## Point defects in crystals that contain silicon: distance to the site's neighbours and change in volume per atom

This table holds distance to the site's neighbours and change in volume per atom of 7 point defects in crystals that contain silicon. Each value is a revPBE result from SIESTA 5.4.2.

| crystal | crystal structure | defect | mean distance to neighbours (Å) | change in volume (%) |
|---|---|---|---|---|
| Ca3LaSi8 | P-4m2 | 12.5% Al | 2.4634 | 0.884 |
| BaIn4Si3 | P4/mmm | 8.33% Ge | 3.0183 | 0.621 |
| Cr3Si | Pm-3n | 25% Ga | 2.5798 | 1.506 |
| Si5Sn3 | R3m | 16.7% Sb, +1.6% biaxial strain in the (0001) plane | 2.7921 | 1.479 |
| CoNiSi4 | R-3m | Ru-doped, cell of 24 atoms | 2.4251 | 2.780 |
| Co2NiRuSi8 | P4/mmm | Ga-doped, cell of 24 atoms | 2.5699 | 4.240 |
| Si5GeN8 | I-4 | 6.25% S | 2.2278 | 5.069 |

As a rule, where the change in volume per atom is larger, the distance to the site's neighbours is smaller. Cr3Si with 25% Ga and Ca3LaSi8 with 12.5% Al go against this. Cr3Si with 25% Ga has the larger change in volume per atom (1.506 % against 0.884 %), yet its distance to the site's neighbours is larger: 2.5798 Å against 2.4634 Å. The change in volume per atom ranges from 0.621 % for BaIn4Si3 with 8.33% Ge to 5.069 % for Si5GeN8 with 6.25% S.